## A table of calculated defect formation energy and density of states near the Fermi level for point defects in crystals that contain zirconium

Calculations with PBE in Quantum ESPRESSO 7.5 gave the defect formation energy and density of states near the Fermi level for 14 point defects in crystals that contain zirconium, which are tabulated below.

```
crystal,crystal structure,defect,defect formation energy (eV),DOS within 0.4 eV of the Fermi level (states/eV per atom)
Zr4C3N,R-3m,"N-on-C antisite (site 1 of 2), cell of 32 atoms",-1.730,0.204
Zr2AlN,P6_3/mmc,"H interstitial, cell of 33 atoms",-0.105,0.368
Zr4CoAu,I422,"Co-on-Au antisite, cell of 24 atoms",0.192,1.337
ZrTi3Si4,Pm,"Ti-on-Zr antisite, cell of 32 atoms",0.286,0.423
ZrTa4C5,C2/m,"C vacancy (next to 6 Ta), cell of 29 atoms",0.569,0.306
ZrRu,CsCl type,"Zr-on-Ru antisite, cell of 32 atoms",1.061,0.512
ZrN,I4/mmm,"H interstitial, −3% biaxial strain in the (001) plane, cell of 33 atoms",1.650,0.297
Zr2HfCN2,Immm,"C vacancy, cell of 29 atoms",1.729,0.286
Zr10Al6O,P-31m,"Al vacancy, cell of 33 atoms",2.161,0.871
ZrHfTiN3,P3m1,"Hf vacancy, cell of 23 atoms",2.688,0.324
ZrHf4N5,R-3m,"N vacancy (site 3 of 3), cell of 29 atoms",3.107,0.323
ZrNbN2,P-3m1,"N vacancy (next to 6 Zr), cell of 31 atoms",3.386,0.348
ZrTi7N4,Amm2,"Ti vacancy (site 3 of 4), cell of 23 atoms",3.709,0.649
ZrTiSi2,Pmn2_1,"Zr vacancy, cell of 31 atoms",3.861,0.472
```

The calculations placed the Co-on-Au antisite in Zr4CoAu at the top of the range in density of states near the Fermi level, with 1.337 states/eV per atom, and the N-on-C antisite in Zr4C3N at the bottom, with 0.204 states/eV per atom. We found no systematic connection between the defect formation energy and the density of states near the Fermi level here. The 8 crystals that contain nitrogen had a mean density of states near the Fermi level of 0.350 states/eV per atom, compared with 0.653 states/eV per atom for the others. Neutral defects were assumed throughout. Atoms added or removed were exchanged with the pure elements when computing defect energies.